Band gap, density and volume per atom of crystals that contain aluminium

The table holds the band gap, density and volume per atom of 18 crystals that contain aluminium. All values are my own calculations with LDA, run in ABINIT 10.8.3.

| crystal | band gap (eV) | density (g/cm³) | volume per atom (Å³) |
|---|---|---|---|
| AlAu2 (I4/mmm) | 0.00 | 14.823 | 15.7 |
| ZrAlPd2 (Heusler) | 0.00 | 8.663 | 15.9 |
| ScAlPd2 (Heusler) | 0.00 | 7.783 | 15.2 |
| HfAlB4 (Pmmm) | 0.00 | 7.774 | 8.9 |
| ZrAlNi2 (Heusler) | 0.00 | 7.252 | 13.5 |
| Al2NiAg (Heusler) | 0.00 | 6.885 | 13.3 |
| AlIn3Sb4 (P-43m) | 0.15 | 5.547 | 32.1 |
| AlIn2Sb2As (P3m1) | 0.00 | 5.372 | 29.6 |
| GaAlN2 (R3m) | 2.84 | 4.881 | 10.6 |
| Al2GaN3 (I-4m2) | 3.23 | 4.387 | 10.5 |
| AlN (rock salt) | 4.77 | 4.242 | 8.0 |
| Al2InSbP2 (I-4m2) | 0.91 | 4.047 | 24.1 |
| Al3SbAs2 (I-4m2) | 1.07 | 4.034 | 24.2 |
| Al4SbAs3 (I-42m) | 1.03 | 3.986 | 23.7 |
| AlAs (zinc blende) | 1.32 | 3.804 | 22.2 |
| ScAlN2 (R3m) | 2.67 | 3.470 | 12.0 |
| AlPO4 (P3_121) | 5.88 | 2.721 | 12.4 |
| AlBN2 (P-6m2) | 2.36 | 2.302 | 11.9 |

Averaged over the 5 crystals that contain nitrogen, the band gap is 3.17 eV. For the rest it is 0.80 eV. Crystals with a higher density mostly have a smaller band gap, though not without exceptions. An exception I find is GaAlN2, whose density (4.881 g/cm³) is higher than that of Al4SbAs3 (3.986 g/cm³) while its band gap (2.84 eV) is larger than that of Al4SbAs3 (1.03 eV).